## Maximum atomic spin moment and maximum gap near the Fermi level of point defects in crystals that contain nitrogen

Here we list 8 point defects in crystals that contain nitrogen together with their maximum atomic spin moment and maximum gap near the Fermi level. The values are results of LDA calculations that we run in CP2K 2026.2. We relax the crystal structures with PBEsol before these calculations.

| crystal | crystal structure | defect | max. spin moment of an atom (μB) | max. gap near the Fermi level (eV) |
|---|---|---|---|---|
| ScGaInN3 | Imm2 | Sc vacancy, −2.4% biaxial strain in the (001) plane, cell of 29 atoms | 0.75 | 0.733 |
| Si5GeN8 | I-4 | C-doped, cell of 28 atoms | 0.69 | 2.243 |
| Si3N4 | I-43d | Al-doped, cell of 28 atoms | 0.10 | 3.845 |
| YScGa4N6 | Cm | 8.33% Zn | 0.17 | 2.473 |
| Al2GaN3 | Cmc2_1 | C-doped, cell of 36 atoms | 0.48 | 2.871 |
| MgScGaSnN4 | Pm | Si-doped, +3.6% biaxial strain in the (100) plane, cell of 32 atoms | 0.67 | 0.220 |
| Si3Ge3N8 | C2 | Al-doped, cell of 28 atoms | 0.10 | 2.772 |
| AlN | wurtzite | Sn-doped, cell of 36 atoms | 0.44 | 3.068 |

The maximum gap near the Fermi level ranges from 0.220 eV for Si-doped MgScGaSnN4 to 3.845 eV for Al-doped Si3N4. As a rule, where the maximum gap near the Fermi level is larger, the maximum atomic spin moment is smaller.

One departure is seen for C-doped Al2GaN3, whose maximum gap near the Fermi level of 2.871 eV is larger than the 2.473 eV of YScGa4N6 with 8.33% Zn, while its maximum atomic spin moment of 0.48 μB is larger than the 0.17 μB of YScGa4N6 with 8.33% Zn. The 3 crystals that contain scandium have a mean maximum gap near the Fermi level of 1.142 eV, the others one of 2.960 eV.